Work function and density of states near the Fermi level for a set of films with (001) faces

For 17 films with (001) faces, the work function and density of states near the Fermi level were calculated with PBEsol using VASP. The results are given below.

| crystal | crystal structure | film | work function (eV) | DOS within 0.2 eV of the Fermi level (states/eV per atom) |
|---|---|---|---|---|
| BeAu(001) | P2_13 | 9.3 Å | 4.832 | 0.3 |
| IrWO4(001) | P2_1/c | 10.4 Å | 5.207 | 0.3 |
| YbSi(001) | Cmcm | 9.6 Å | 3.528 | 0.3 |
| ZrN(001) | rock salt | 20.4 Å | 2.311 | 0.3 |
| Cu3Sn(001) | Pmmn | 9.6 Å | 4.373 | 0.4 |
| Al4NiCu(001) | – | 13 Å, Ni at the surface | 4.438 | 0.4 |
| LaAl4Co(001) | Pmma | 13.8 Å | 3.188 | 0.4 |
| Cu3Pd(001) | – | 14 Å, Pd at the surface | 5.268 | 0.5 |
| PdSe2(001) | Pa-3 | 12.5 Å | 4.908 | 0.5 |
| InP(001) | rock salt | 13.7 Å | 4.636 | 0.5 |
| MgMnGe(001) | P4/nmm | 19.3 Å | 3.570 | 0.6 |
| In2W11(001) | – | 8 Å, In at the surface | 4.517 | 0.6 |
| FeCoP(001) | Pnma | 12.9 Å | 4.594 | 0.7 |
| NbIrSi(001) | Pnma | 10.9 Å | 4.376 | 0.7 |
| TiCu2(001) | Cmcm | 10.9 Å | 4.603 | 0.7 |
| LaNiSi2(001) | Cmcm | 4.1 Å | 3.712 | 0.8 |
| Ta2V(001) | Fmmm | 19.9 Å | 4.873 | 1.4 |

The density of states near the Fermi level varies without clear dependence on the work function in this table.